The table below lists the ionisation energy, mean nearest-neighbour distance and surface energy of 14 films with (010) faces, calculated with PBEsol in GPAW.

```
crystal          crystal structure    film  ionisation energy (eV)  mean nearest-neighbour distance (Å)  surface energy (J/m²)
SiGeO4(010)                   Cmmm   6.1 Å                     8.0                               1.7873                  0.915
Nb2O5(010)                    Pmmn  19.3 Å                     5.8                               1.8442                  0.742
GeSnO4(010)                 P2_1/c   4.9 Å                     7.6                               1.8565                  1.328
Si2GeC(010)                     Cm   8.5 Å                     4.9                               1.9938                  1.115
Zn3HgS4(010)                    Cm   3.9 Å                     6.2                               2.2681                  0.318
PbF2(010)                     Pnma   9.6 Å                     6.1                               2.3636                  0.331
NaLiS2(010)                   C2/m   6.9 Å                     4.5                               2.3886                  0.472
GaCuTeSe(010)                   Cc   4.1 Å                     5.3                               2.3986                  0.349
Ga4As3P(010)                    Cm   6.0 Å                     5.1                               2.4127                  0.762
ZrHfS4(010)                 P2_1/c  12.5 Å                     6.4                               2.4587                  0.546
Cd2HgTe2S(010)                Imm2   4.5 Å                     5.2                               2.6063                  0.211
GeSnTe2(010)                    Cm   8.6 Å                     4.5                               2.8206                  0.318
CsRbSiI5Br(010)               Imm2  11.9 Å                     5.5                               2.8648                  0.089
RbHfAgTe3(010)              P2_1/m  12.5 Å                     4.7                               2.8729                  0.341
```

- Among these crystals, GeSnO4(010) shows the highest surface energy (1.328 J/m²), while CsRbSiI5Br(010) shows the lowest (0.089 J/m²).
- A higher surface energy tends to go with a smaller mean nearest-neighbour distance, although the relation is not strict.
- The tendency does not hold for ZrHfS4(010) and Zn3HgS4(010): ZrHfS4(010) has the higher surface energy of the two, 0.546 J/m² against 0.318 J/m², but its mean nearest-neighbour distance, 2.4587 Å, is larger than that of Zn3HgS4(010), 2.2681 Å.
- Averaged over the 3 crystals that contain oxygen, the surface energy is 0.995 J/m². The remaining crystals give a mean of 0.441 J/m².